## Lithium vacancies: maximum shift of a host atom and defect formation energy

For 14 lithium vacancies, the table gives maximum shift of a host atom and defect formation energy as calculated with MACE-MPA-0+D3(BJ) in MACE 0.3.16.

<table>
<tr><th>crystal</th><th>crystal structure</th><th>defect</th><th>max. shift of a host atom (Å)</th><th>defect formation energy (eV)</th></tr>
<tr><td>Li4Cd2SiGeO8</td><td>Pm</td><td>Li vacancy (site 1 of 2), cell of 31 atoms</td><td>0.2</td><td>4.7</td></tr>
<tr><td>Li2NbBiO6</td><td>R-3</td><td>Li vacancy, cell of 39 atoms</td><td>0.1</td><td>4.6</td></tr>
<tr><td>LiCl</td><td>Immm</td><td>Li vacancy, −2% biaxial strain in the (110) plane, cell of 31 atoms</td><td>0.1</td><td>4.5</td></tr>
<tr><td>Li2TaNbO6</td><td>R3</td><td>Li vacancy (site 2 of 2), cell of 39 atoms</td><td>0.1</td><td>4.4</td></tr>
<tr><td>LiHO</td><td>–</td><td>Li vacancy, sheet, cell of 23 atoms</td><td>0.3</td><td>4.3</td></tr>
<tr><td>LiH2BrO</td><td>Cmcm</td><td>Li vacancy (2-fold site), cell of 39 atoms</td><td>0.2</td><td>4.0</td></tr>
<tr><td>Li4TaAlO6</td><td>Amm2</td><td>Li vacancy (5-fold site), cell of 35 atoms</td><td>0.2</td><td>3.9</td></tr>
<tr><td>LiTaO3</td><td>R3c</td><td>Li vacancy, cell of 39 atoms</td><td>0.1</td><td>3.8</td></tr>
<tr><td>Li2AlInS4</td><td>I-4</td><td>Li vacancy (site 2 of 2), cell of 31 atoms</td><td>0.1</td><td>3.3</td></tr>
<tr><td>LiCu3O2</td><td>R-3m</td><td>Li vacancy, cell of 23 atoms</td><td>0.1</td><td>2.5</td></tr>
<tr><td>LiH2N</td><td>I-4</td><td>Li vacancy (4-fold site), cell of 31 atoms</td><td>0.4</td><td>2.2</td></tr>
<tr><td>Li3As</td><td>P6/mmm</td><td>Li vacancy (2-fold site), cell of 31 atoms</td><td>0.1</td><td>0.8</td></tr>
<tr><td>LiH</td><td>R-3m</td><td>Li vacancy, −2.4% biaxial strain in the (111) plane, cell of 53 atoms</td><td>0.1</td><td>0.5</td></tr>
<tr><td>LiBr</td><td>I4/mmm</td><td>Li vacancy, +2% biaxial strain in the (001) plane, cell of 31 atoms</td><td>0.2</td><td>-0.1</td></tr>
</table>

At the top of the range, the Li vacancy in Li4Cd2SiGeO8 reaches a defect formation energy of 4.7 eV. At the bottom stands the Li vacancy in LiBr with -0.1 eV. Here, knowing the maximum shift of a host atom of a crystal says little about its defect formation energy. On average, the defect formation energy is 4.0 eV for the 8 crystals that contain oxygen and 1.9 eV for the others.

For these energies, the defects are neutral and the pure elements serve as the source and sink of atoms.